# Crystals of space group R-3m and their calculated density and volume per atom

For 7 crystals of space group R-3m, the density and volume per atom were calculated with PBE, using CP2K. The results are given in the table below. Unlike the other columns, the mean atomic mass is not calculated but taken from the formula.

```
crystal    mean atomic mass (u)  density (g/cm³)  volume per atom (Å³)
Al3NO3                    20.42            3.640                  9.32
BaCdF4                    54.29            5.282                 17.07
TaMo2B6                   48.63            9.003                  8.97
LaY                      113.91            5.350                 35.35
NaLuS2                    65.52            4.934                 22.05
CaGa2Sb2                  84.61            4.812                 29.20
Ga5Co2Ru3                 76.97            9.645                 13.25
```

On the whole, a larger volume per atom goes together with a higher mean atomic mass in this table. The tendency does not hold for every pair. For Al3NO3, the volume per atom is larger than for TaMo2B6 (9.32 Å³ and 8.97 Å³), but the mean atomic mass is lower (20.42 u and 48.63 u). The volume per atom ranges from 8.97 Å³ for TaMo2B6 to 35.35 Å³ for LaY.